This table gives calculated band gap and effective electron mass for 10 crystals of four elements. The method is r2SCAN, and the calculations were done in GPAW 26.7.0. Before these calculations, the structures had been relaxed with rev-vdW-DF2. No calculation lies behind the mean atomic mass. It follows directly from the formula.

```
crystal,band gap (eV),electron mass (mₑ),mean atomic mass (u)
Sc2MnGeTe5 (P3m1),0.43,0.562,95.05
Ge8Te2Se5S (Pm),0.55,0.249,78.95
CuBiNF (P3m1),0.55,0.764,76.38
Sn4Te2SeS (Pm),0.50,0.211,105.13
GeSnTeSe (Pmc2_1),0.54,0.184,99.48
WMoSe2S2 (P-6m2),0.99,0.436,83.64
Sn2Pb2Se3S (Pm),0.65,0.243,115.10
Pb4Te2SeS (Pm),0.65,0.175,149.38
SnPbSeS (Pm),1.07,0.223,109.24
AlB3As2N2 (Pmm2),0.59,0.471,29.66
```

- The effective electron mass ranges from 0.175 mₑ for Pb4Te2SeS to 0.764 mₑ for CuBiNF.
- Crystals with a higher mean atomic mass tend to have a smaller effective electron mass.
- Not every crystal fits. Sn2Pb2Se3S has the higher mean atomic mass (115.10 u, against 99.48 u for GeSnTeSe) but the larger effective electron mass (0.243 mₑ, against 0.184 mₑ).
- Taken as a group, the 7 crystals that contain selenium have a mean effective electron mass of 0.246 mₑ. The remaining crystals have a mean of 0.599 mₑ.